### The effective electron mass, effective hole mass and mean nearest-neighbour distance of crystals that contain phosphorus

I used SIESTA 5.4.2 with PBEsol+D3 to calculate the effective electron mass, effective hole mass and mean nearest-neighbour distance for 9 crystals that contain phosphorus. The table gives the values I obtained.

```
crystal            electron mass (mₑ)  hole mass (mₑ)  mean nearest-neighbour distance (Å)
In3AsP2 (Imm2)                  0.029           0.072                                 2.56
GaInP2 (P3m1)                   0.091           0.190                                 2.41
AlIn4SbAs2P2 (C2)               0.040           0.094                                 2.51
Ga6Sb2AsP3 (P1)                 0.056           0.106                                 2.41
Ga6SbAs2P3 (Cm)                 0.063           0.147                                 2.39
GaP (zinc blende)               0.305           0.204                                 2.36
AlGa4As4P (Cm)                  0.064           0.140                                 2.42
Ga5Sb4P (I-4)                   0.022           0.055                                 2.51
AlTlAsP (R3m)                   0.032           0.076                                 2.44
```

The mean nearest-neighbour distance ranges from 2.36 Å for GaP to 2.56 Å for In3AsP2. As far as I can see, the effective hole mass tends to be smaller where the mean nearest-neighbour distance is larger, with some exceptions. For In3AsP2 and Ga5Sb4P, the relation is reversed. The mean nearest-neighbour distance of In3AsP2 is larger (2.56 Å against 2.51 Å), but its effective hole mass is larger (0.072 mₑ against 0.055 mₑ).